### Crystals of space group I-42d: density, band gap, volume per atom and effective electron mass

Listed below are 9 crystals of space group I-42d with their density, band gap, volume per atom and effective electron mass, as computed with LDA in VASP.

```json
[
  {"crystal": "YAgTe2", "density (g/cm³)": 5.4, "band gap (eV)": 1.471, "volume per atom (Å³)": 34.5, "electron mass (mₑ)": 1.0},
  {"crystal": "Mg2SO", "density (g/cm³)": 2.4, "band gap (eV)": 1.123, "volume per atom (Å³)": 16.7, "electron mass (mₑ)": 0.3},
  {"crystal": "TiCdN2", "density (g/cm³)": 5.9, "band gap (eV)": 1.704, "volume per atom (Å³)": 13.4, "electron mass (mₑ)": 0.6},
  {"crystal": "Si2PbN4", "density (g/cm³)": 6.5, "band gap (eV)": 1.033, "volume per atom (Å³)": 11.6, "electron mass (mₑ)": 0.3},
  {"crystal": "CaSiN2", "density (g/cm³)": 3.4, "band gap (eV)": 3.952, "volume per atom (Å³)": 11.6, "electron mass (mₑ)": 1.4},
  {"crystal": "TiZnN2", "density (g/cm³)": 5.1, "band gap (eV)": 1.564, "volume per atom (Å³)": 11.5, "electron mass (mₑ)": 0.7},
  {"crystal": "MgSiN2", "density (g/cm³)": 3.2, "band gap (eV)": 3.368, "volume per atom (Å³)": 10.4, "electron mass (mₑ)": 0.4},
  {"crystal": "B2SeC", "density (g/cm³)": 4.9, "band gap (eV)": 0.578, "volume per atom (Å³)": 9.6, "electron mass (mₑ)": 0.3},
  {"crystal": "B2CS", "density (g/cm³)": 3.2, "band gap (eV)": 1.199, "volume per atom (Å³)": 8.6, "electron mass (mₑ)": 0.4}
]
```

The table shows a tendency for the effective electron mass to rise with the band gap. Contrary to this tendency, the effective electron mass of MgSiN2 (0.4 mₑ) is smaller than that of YAgTe2 (1.0 mₑ), even though the band gap of MgSiN2 (3.368 eV) is larger than that of YAgTe2 (1.471 eV).